## Crystals that contain tantalum: longitudinal speed of sound and formation energy

Calculated values of longitudinal speed of sound and formation energy are given for 12 crystals that contain tantalum. The calculations used SevenNet-l3i5 in SevenNet 0.13.0. Calculations of this kind do not show whether all of these crystals can be made, and some exist only on paper.

```
crystal,structure,longitudinal speed of sound (km/s),formation energy (eV/atom)
TiTa2V2C5,I4/mmm,7.58,-0.59
ZrTaN2,P-6,6.38,-1.33
Ta3V3C2N,P3,5.79,-0.62
Ta3Al3C5,P6_3/mmc,5.90,-0.36
LuScTa2O8,P2,5.54,-3.24
TaWMo2P4,Pmm2,6.15,-0.75
Ta3AgO8,Pmmn,3.56,-2.47
TaVC2,P4/mmm,7.14,-0.49
BaNaZrTaO6,F-43m,6.64,-2.93
TaMoC2,Pmm2,6.17,-0.17
TaMo,Cmmm,4.67,-0.14
TaMoAsC,P3m1,5.21,-0.18
```

In this table the formation energy and the longitudinal speed of sound show no clear relation. TiTa2V2C5 has the highest longitudinal speed of sound (7.58 km/s), while Ta3AgO8 has the lowest longitudinal speed of sound (3.56 km/s).